# Films with (110) faces that contain chlorine: band gap and mean nearest-neighbour distance

Here you find 10 films with (110) faces that contain chlorine with their band gap and mean nearest-neighbour distance, all calculated with PBE using VASP.

\begin{tabular}{lrrrr}
\hline
crystal & crystal structure & film & band gap (eV) & mean nearest-neighbour distance (Å) \\
\hline
Sn2Cl(110) & – & 9 Å, H-capped, Cl at the surface & 0.00 & 2.524 \\
CsRbPtCl6(110) & F-43m & 14.7 Å & 1.89 & 2.615 \\
BaPbCl4(110) & – & 10 Å, Pb at the surface & 3.59 & 2.929 \\
Rb2KCl3(110) & – & 8 Å, Rb at the surface & 4.12 & 3.309 \\
NaCl(110) & rock salt & 10.0 Å & 4.23 & 2.769 \\
Cs2LiCl3(110) & Cmcm & 8.4 Å & 4.29 & 2.675 \\
NaLiCl2(110) & – & 8 Å, Li at the surface & 4.53 & 2.529 \\
BaSrCl4(110) & – & 10 Å, Sr at the surface & 4.56 & 2.986 \\
BaCl2(110) & – & 10 Å, Ba at the surface & 4.82 & 3.082 \\
Li2BrCl(110) & P4/mmm & 10.7 Å & 5.33 & 2.542 \\
\hline
\end{tabular}

Of all entries, Li2BrCl(110) has the largest band gap, at 5.33 eV, and Sn2Cl(110) the smallest, at 0.00 eV. I find no clear connection between band gap and mean nearest-neighbour distance among these crystals. Among the 3 crystals that contain lithium, the band gap averages 4.72 eV. The remaining crystals average 3.32 eV.